Point defects in crystals that contain magnesium: change in volume per atom and distance to the site's neighbours

Listed here are 19 point defects in crystals that contain magnesium with their change in volume per atom and distance to the site's neighbours. All values were calculated with PET-OMat-S in UPET 0.3.1.

```
crystal,crystal structure,defect,change in volume (%),mean distance to neighbours (Å)
Mg2ZnCd3O6,Cm,"Ni-doped, cell of 24 atoms",-3.049,1.989
MgCuSi,P-62m,11.1% Mn,-2.396,2.917
Mg2Cd3Te5,R3m,"Se-doped, cell of 30 atoms",-1.286,2.717
MgTe,wurtzite,25% Li,-0.914,2.838
CaMg2Bi2,P-3m1,"Li-doped, cell of 30 atoms",-0.500,2.952
MgMn2O4,I4_1/a,6.25% N,-0.475,1.970
MgZnCdO3,Cm,"Ni-doped, cell of 36 atoms",-0.135,2.002
MgZn2CdO4,R3m,"In-doped, cell of 32 atoms",0.164,2.115
Mg4VN4,P-43m,6.25% C,0.300,2.193
Mg3As2,P-3m1,"Si-doped, cell of 30 atoms",0.348,2.727
MgZnO2,Pmn2_1,"Fe-doped, cell of 32 atoms",0.430,2.049
MgZn2Cd3Te6,P3m1,"Bi-doped, cell of 36 atoms",0.516,2.818
Mg3ZnO4,Pm-3m,6.25% N,0.648,2.111
Mg2Zn3O5,R3m,"Ga-doped, cell of 30 atoms",0.706,1.921
CaMgS2,R-3m,"Ga-doped, cell of 28 atoms",0.754,2.701
MgSiO3,C2/m,16.7% Al,0.883,1.772
MgZn4O5,Cm,"F-doped, cell of 30 atoms",2.253,2.210
MgSc2Ga2,P4/mbm,25% Cd,3.838,2.955
Mg2ZnO3,P-3m1,"Bi-doped, cell of 24 atoms",8.805,2.371
```

Among these crystals, the largest distance to the site's neighbours belongs to MgSc2Ga2 with 25% Cd, at 2.955 Å, and the smallest to MgSiO3 with 16.7% Al, at 1.772 Å. No clear connection between change in volume per atom and distance to the site's neighbours appears in these data. Taking only the 10 crystals that contain oxygen, the mean distance to the site's neighbours comes to 2.051 Å. The remaining crystals give 2.758 Å.